## Films with (010) faces and their calculated minimum direct gap, ionisation energy and electron affinity

For 8 films with (010) faces we calculated the minimum direct gap, ionisation energy and electron affinity with LDA, using GPAW 26.7.0, and the results are collected in the table below. Each structure was first relaxed with HSE06, and these calculations started from the result.

| crystal | crystal structure | film | minimum direct gap (eV) | ionisation energy (eV) | electron affinity (eV) |
|---|---|---|---|---|---|
| CaAl2O4(010) | P2_1/m | 9.4 Å | 4.0 | 5.702 | 1.7 |
| SrAgBiSe3(010) | P2_1/m | 10.4 Å | 1.4 | 5.613 | 4.2 |
| Ag2SnTe2Se(010) | Cmc2_1 | 6.7 Å | 0.8 | 5.433 | 4.6 |
| InAlN2(010) | Pna2_1 | 10.0 Å | 1.3 | 5.848 | 4.5 |
| AlGa2As2P(010) | Imm2 | 17.8 Å | 1.3 | 5.335 | 4.5 |
| Ba2SrS3(010) | Immm | 9.3 Å | 2.0 | 4.527 | 2.5 |
| Sc2TeS2(010) | Immm | 10.1 Å | 1.4 | 5.801 | 4.6 |
| BaMgF4(010) | Cmc2_1 | 21.9 Å | 6.4 | 8.210 | 1.8 |

As a rule, though not in every case, the crystals with a larger minimum direct gap are those with a smaller electron affinity. A counterexample is Sc2TeS2(010), whose minimum direct gap (1.4 eV) is larger than that of InAlN2(010) (1.3 eV) but whose electron affinity (4.6 eV) is larger than the value for InAlN2(010) (4.5 eV).